For 11 films that contain phosphorus, band gap, ionisation energy and electron affinity were calculated with PBE+D3(BJ) using GPAW 26.7.0. The results are listed below. Geometries come from an earlier relaxation with PBE.

\begin{tabular}{lrrrrr}
\hline
crystal & crystal structure & film & band gap (eV) & ionisation energy (eV) & electron affinity (eV) \\
\hline
Ga3In2P5(100) & Imm2 & 4.0 Å & 1.88 & 5.6 & 3.710 \\
Li4CdP2(11-20) & R-3m & 4.4 Å & 1.35 & 3.8 & 2.435 \\
Ga2SbP(100) & Pmn2\_1 & 4.1 Å & 1.64 & 5.4 & 3.724 \\
Ga3SbAsP(010) & Cm & 4.1 Å & 1.44 & 5.2 & 3.758 \\
Ga2AsP(100) & Pmn2\_1 & 7.9 Å & 1.64 & 5.3 & 3.652 \\
Ga2PN(11-20) & R3m & 5.3 Å & 0.67 & 5.2 & 4.527 \\
Al3GaAs3P(010) & Cm & 10.0 Å & 0.86 & 5.3 & 4.451 \\
LiBeP(100) & P4/nmm & 3.6 Å & 1.84 & 4.1 & 2.263 \\
Ga6As5P(010) & Cm & 18.2 Å & 0.85 & 4.9 & 4.087 \\
GaAlP2(11-20) & P3m1 & 5.8 Å & 1.18 & 5.7 & 4.559 \\
AlInP2(11-20) & R3m & 4.0 Å & 2.08 & 5.8 & 3.674 \\
\hline
\end{tabular}

Electron affinity generally runs against band gap: crystals whose band gap is larger mostly have a smaller electron affinity. An exception: Ga3In2P5(100) has a band gap of 1.88 eV against 1.35 eV for Li4CdP2(11-20), so the larger value, but an electron affinity of 3.710 eV against 2.435 eV, which is larger. Averaged over the 8 crystals that contain gallium, band gap is 1.27 eV. Over the other crystals it is 1.76 eV.